# Bulk modulus and longitudinal speed of sound, calculated for crystals of four elements

The table lists the bulk modulus and longitudinal speed of sound of 13 crystals of four elements, calculated with PBEsol in the unnamed plane-wave code.

| crystal | structure | bulk modulus (GPa) | longitudinal speed of sound (km/s) |
|---|---|---|---|
| BaSrBiCl | P4/mmm | 28.8 | 3.07 |
| LiIn2AgS4 | I-4 | 48.7 | 4.06 |
| AlGaIn4As6 | Cm | 59.4 | 4.33 |
| Al3SbAsP | Pmm2 | 69.0 | 5.76 |
| Y3Sc2InAs6 | P3m1 | 83.7 | 4.97 |
| Sc3Al3Ga2Ni | P-62m | 104.2 | 6.77 |
| TiWSi2Ge2 | F222 | 168.8 | 6.06 |
| CrIn2TeO8 | Cmmm | 179.6 | 6.66 |
| Al5Ni2PtRu2 | P4/mmm | 194.2 | 6.12 |
| TaAlNiRu | P4mm | 210.4 | 5.15 |
| NbAlPtRu | P4mm | 227.4 | 5.43 |
| Hf2SiGeO8 | Cmmm | 238.8 | 7.26 |
| HfTi2VN4 | Pmm2 | 295.6 | 7.78 |

The longitudinal speed of sound and the bulk modulus broadly move together: crystals with a higher longitudinal speed of sound generally have a higher bulk modulus. For Sc3Al3Ga2Ni and NbAlPtRu the order is different: Sc3Al3Ga2Ni has the higher longitudinal speed of sound (6.77 km/s versus 5.43 km/s), while its bulk modulus (104.2 GPa) is lower than that of NbAlPtRu (227.4 GPa). The highest longitudinal speed of sound belongs to HfTi2VN4 and the lowest longitudinal speed of sound to BaSrBiCl.